We calculate the formation energy and band gap of 15 crystals of space group R-3m that contain oxygen with PBEsol, using Quantum ESPRESSO 7.5, and collect the results below. The calculations do not produce the mean atomic mass. The formula determines it.

```
crystal	formation energy (eV/atom)	mean atomic mass (u)	band gap (eV)
Ca3P2O8	-2.9737	23.9	5.575
Mg2Al3InO8	-2.7370	26.6	3.474
YAl2CNO	-1.5920	30.8	0.267
V2CO	-1.2680	32.5	0.000
Mn3ZnO4	-1.2355	36.8	0.000
ZnCoO2	-0.9547	39.1	0.000
ScAlGeO	-1.5038	40.1	0.000
GaCuO2	-1.3830	41.3	0.931
Zn2Ga3InO8	-1.7774	41.6	2.004
Nb4CNO2	-1.3358	53.7	0.000
SrZr2Nb2Pb2O12	-2.7005	55.9	2.225
Mo2As2O	-0.1658	71.5	0.000
In3AgO2	-0.3013	80.7	0.000
AgBiO2	-0.7198	87.2	0.787
LiAu3O2	-0.4218	105.0	0.900
```

Crystals with a larger band gap mostly have a lower formation energy. The trend fails for LiAu3O2 against ScAlGeO: LiAu3O2 leads in band gap (0.900 eV against 0.000 eV), but its formation energy is higher (−0.4218 eV/atom against −1.5038 eV/atom).

These calculations do not establish that every crystal here can be made. Some exist only on paper.